Below are the volume per atom and density of 12 crystals of space group P-4m2. They were calculated with SevenNet 0.13.0, using SevenNet-0. The mean atomic mass followed from the formula and was not part of the calculated results.

| crystal | mean atomic mass (u) | volume per atom (Å³) | density (g/cm³) |
|---|---|---|---|
| HfTaO4 | 70.57 | 11.057 | 10.6 |
| LuTaO4 | 69.99 | 11.158 | 10.4 |
| Fe2Co3Ni3 | 58.07 | 11.113 | 8.7 |
| HfNbO4 | 55.90 | 11.243 | 8.3 |
| HfVO4 | 48.90 | 10.427 | 7.8 |
| Zr2HfTiO8 | 44.73 | 11.193 | 6.6 |
| Y2TaNbO8 | 48.30 | 15.220 | 5.3 |
| AlInAs2 | 72.91 | 26.453 | 4.6 |
| ScGaN2 | 35.67 | 13.214 | 4.5 |
| CdGeP2 | 61.75 | 23.166 | 4.4 |
| Li2NbSe2 | 52.95 | 21.579 | 4.1 |
| TiSi3O8 | 21.68 | 19.030 | 1.9 |

As a tendency, the density was lower for crystals with a larger volume per atom. Against this tendency, the density of LuTaO4 (10.4 g/cm³) was higher than that of HfVO4 (7.8 g/cm³), even though its volume per atom was larger (11.158 Å³ against 10.427 Å³). Its mean atomic mass of 69.99 u, against 48.90 u for HfVO4, made LuTaO4 the denser crystal even though its volume per atom was larger. The 4 crystals that contain hafnium had a mean volume per atom of 10.980 Å³, the others one of 17.617 Å³.